## Density of states near the Fermi level, outward shift of the neighbours and maximum shift of a host atom for a set of point defects in crystals that contain zirconium

Here 11 point defects in crystals that contain zirconium are compared by their density of states near the Fermi level, outward shift of the neighbours and maximum shift of a host atom, each value calculated with r2SCAN as implemented in VASP 6.6.1.

| crystal | crystal structure | defect | DOS within 0.4 eV of the Fermi level (states/eV per atom) | mean outward shift of neighbours (Å) | max. shift of a host atom (Å) |
|---|---|---|---|---|---|
| Zr3TaC4 | R-3m | Zr vacancy (site 1 of 2), cell of 31 atoms | 0.23 | 0.088 | 0.09 |
| Zr2TaC3 | P-3m1 | Zr vacancy, cell of 23 atoms | 0.27 | 0.080 | 0.09 |
| ZrHf2CN2 | Imm2 | C vacancy, cell of 29 atoms | 0.26 | 0.077 | 0.09 |
| Zr3CN2 | I4/mmm | N vacancy, cell of 29 atoms | 0.25 | 0.077 | 0.09 |
| Zr2RuC | P6_3/mmc | C vacancy, cell of 31 atoms | 0.65 | 0.071 | 0.07 |
| Zr2HfTiN4 | Pmm2 | N vacancy (site 3 of 4), cell of 31 atoms | 0.38 | 0.056 | 0.08 |
| ZrTi3Si8 | Amm2 | Zr-on-Ti antisite (site 1 of 2), cell of 36 atoms | 0.25 | 0.049 | 0.07 |
| Zr3Ti2Si3 | P6_3/mcm | Zr vacancy, cell of 31 atoms | 0.59 | -0.008 | 0.05 |
| ZrSi | Pnma | Si vacancy, cell of 31 atoms | 0.43 | -0.009 | 0.08 |
| ZrHfTa2Si4 | Pmm2 | Ta-on-Zr antisite, cell of 32 atoms | 0.42 | -0.041 | 0.08 |
| ZrMo2 | cubic Laves | Mo vacancy, cell of 23 atoms | 0.81 | -0.101 | 0.10 |

If the rows are compared pairwise, the one with the higher density of states near the Fermi level usually has the smaller outward shift of the neighbours. Compare the C vacancy in Zr2RuC with the Ta-on-Zr antisite in ZrHfTa2Si4. With 0.65 states/eV per atom against 0.42 states/eV per atom, the C vacancy in Zr2RuC has the higher density of states near the Fermi level, and still its outward shift of the neighbours is larger: 0.071 Å against -0.041 Å.

Turning to the Zr vacancy in Zr2TaC3 and the Zr-on-Ti antisite in ZrTi3Si8, we meet another exception. The density of states near the Fermi level is higher for the Zr vacancy in Zr2TaC3 (0.27 states/eV per atom) than for the Zr-on-Ti antisite in ZrTi3Si8 (0.25 states/eV per atom), yet the outward shift of the neighbours of the Zr vacancy in Zr2TaC3 is larger, at 0.080 Å compared with 0.049 Å for the Zr-on-Ti antisite in ZrTi3Si8. At the top of the range stands the Mo vacancy in ZrMo2, with a density of states near the Fermi level of 0.81 states/eV per atom. At the bottom stands the Zr vacancy in Zr3TaC4, with 0.23 states/eV per atom.